## Lattice parameter c and volume per atom of crystals of space group Cc that contain phosphorus

We calculated the lattice parameter c and volume per atom of 16 crystals of space group Cc that contain phosphorus with PET-OMAD-S, using UPET. The results are given in the table.

| crystal | c (Å) | volume per atom (Å³) |
|---|---|---|
| BaPCl | 9.2259 | 29.7 |
| In2CdSnAs3P | 8.5125 | 27.4 |
| In4AsP3 | 8.0492 | 26.1 |
| Zn2P3C2N | 7.9121 | 20.0 |
| AgHgPS3 | 7.6022 | 21.0 |
| ZnSnSbP | 7.2292 | 26.1 |
| ZnSnAsP | 7.0311 | 23.6 |
| Al4As3P | 6.8878 | 22.2 |
| Al3As2P | 6.8618 | 22.0 |
| Al2AsP | 6.8221 | 21.6 |
| Ga2InP3 | 6.8190 | 21.7 |
| GaIn2AsP2 | 6.7110 | 24.4 |
| Al2GaP3 | 6.6861 | 20.4 |
| AlGa2P3 | 6.6742 | 20.2 |
| Ga2BP3 | 6.1856 | 16.7 |
| TaNb2P3 | 6.1076 | 15.5 |

The largest lattice parameter c in the table is that of BaPCl, 9.2259 Å. The smallest is that of TaNb2P3, 6.1076 Å. In general, a larger lattice parameter c goes with a larger volume per atom, with some exceptions.

Compare Zn2P3C2N and GaIn2AsP2. The lattice parameter c is 7.9121 Å for Zn2P3C2N and 6.7110 Å for GaIn2AsP2. The volume per atom of Zn2P3C2N, 20.0 Å³, is nevertheless smaller than that of GaIn2AsP2, 24.4 Å³. Averaged over the 5 crystals that contain gallium, the lattice parameter c is 6.6152 Å. The other crystals average 7.4765 Å.